**Computed elastic constant C13, formation energy and elastic constant C44 for crystals of four elements**

The table below lists the elastic constant C13, formation energy and elastic constant C44 of 20 crystals of four elements, all calculated with PET-MAD-S 1.6+D3(BJ) in UPET.

| crystal | C13 (GPa) | formation energy (eV/atom) | C44 (GPa) |
|---|---|---|---|
| ZnHgBiI (P3m1) | 17.15 | -0.163 | 11 |
| CuBiPCl (P3m1) | 13.60 | -0.298 | 8 |
| AlInSbAs (P3m1) | 28.11 | -0.309 | 20 |
| Sn4Te3SeS4 (P3m1) | 14.52 | -0.346 | 9 |
| Ga3In5Se6S2 (P3m1) | 11.46 | -0.685 | 9 |
| AlCd2AgSe4 (I-42m) | 47.86 | -0.733 | 23 |
| CsRb4Ca2As3 (I4/mmm) | 10.78 | -0.744 | 12 |
| GaCd2CuS4 (I-42m) | 64.04 | -0.794 | 30 |
| HfSn4Se2S8 (P3m1) | 11.58 | -0.819 | 9 |
| Zn2Cd4TeS5 (P3m1) | 43.28 | -0.824 | 15 |
| BeCdSeS (R3m) | 42.78 | -0.870 | 26 |
| Zn2GaCuS4 (I-42m) | 66.60 | -0.913 | 46 |
| MgZnPF (P-6m2) | 31.03 | -1.499 | 30 |
| Hf3TiSe4S4 (P3m1) | 10.13 | -1.642 | 8 |
| Zr3TiSe4S4 (P3m1) | 10.91 | -1.644 | 10 |
| Lu2ScInN4 (R3m) | 88.16 | -1.680 | 111 |
| Ca2H2BrCl (P4mm) | 27.01 | -1.724 | 30 |
| Zr2HfSe3S3 (P3m1) | 10.46 | -1.729 | 9 |
| Ba2Hf2N3F3 (P-4m2) | 68.95 | -2.658 | 61 |
| SrCaI2F2 (R-3m) | 9.55 | -3.046 | 3 |

As a rule, though not always, a crystal with a higher elastic constant C13 also has a higher elastic constant C44. An exception is found in Sn4Te3SeS4 and CsRb4Ca2As3, where the crystal with the higher elastic constant C13, Sn4Te3SeS4 (14.52 GPa against 10.78 GPa), has the lower elastic constant C44, 9 GPa against 12 GPa. One more exception involves Zn2Cd4TeS5 and Ca2H2BrCl. If we compare the two, the elastic constant C13 of Zn2Cd4TeS5 is higher, 43.28 GPa against 27.01 GPa. Its elastic constant C44, however, is lower: 15 GPa for Zn2Cd4TeS5 and 30 GPa for Ca2H2BrCl. Taking the 3 crystals that contain indium as one group and the rest as another, the mean elastic constant C44 comes to 47 GPa and 20 GPa.